In this section I turn to 13 crystals that contain tungsten. Their shear modulus, volume per atom, maximum zone-centre phonon frequency without LO shift and density, as listed below, come from calculations with PET-MAD-S 1.6 that I carried out in UPET 0.3.1.

| crystal | structure | shear modulus (GPa) | volume per atom (Å³) | max. phonon at Γ, no LO shift (cm⁻¹) | density (g/cm³) |
|---|---|---|---|---|---|
| NbW | CsCl type | 57.45 | 17.03 | 187 | 13.49 |
| NbWSiC | P3m1 | 139.95 | 13.14 | 651 | 10.01 |
| WAs2 | Pa-3 | 11.85 | 19.87 | 200 | 9.30 |
| Ta2W3CN4 | I4/mmm | 104.54 | 10.71 | 668 | 15.22 |
| PtWGe2 | Heusler | 70.40 | 15.04 | 193 | 14.47 |
| NbWSi2Ge2 | C2/m | 144.51 | 14.76 | 349 | 8.97 |
| Ir2RuWO8 | Cmm2 | 100.02 | 10.82 | 747 | 10.20 |
| HfWSi | P3m1 | 59.48 | 17.73 | 422 | 12.19 |
| TaAl6W | C2/m | 100.45 | 15.20 | 382 | 7.19 |
| NbAl2WN4 | P3m1 | 116.75 | 11.43 | 844 | 7.03 |
| WSi2GeO8 | C2/m | 146.70 | 9.11 | 867 | 6.69 |
| TiRu2W | P4/mmm | 91.14 | 14.61 | 281 | 12.32 |
| NbW3CN3 | P3m1 | 138.63 | 10.47 | 651 | 13.85 |

There is a tendency, though not a strict one, for the volume per atom to decrease as the maximum zone-centre phonon frequency without LO shift increases. Consider HfWSi and PtWGe2. The maximum zone-centre phonon frequency without LO shift is 422 cm⁻¹ for HfWSi and 193 cm⁻¹ for PtWGe2, so HfWSi has the higher maximum zone-centre phonon frequency without LO shift. Its volume per atom, however, is larger: 17.73 Å³, as against 15.04 Å³. Averaged over the 3 crystals that contain nitrogen, the maximum zone-centre phonon frequency without LO shift is 721 cm⁻¹. For the remaining crystals the mean is 428 cm⁻¹. The highest maximum zone-centre phonon frequency without LO shift in the table belongs to WSi2GeO8 and the lowest to NbW.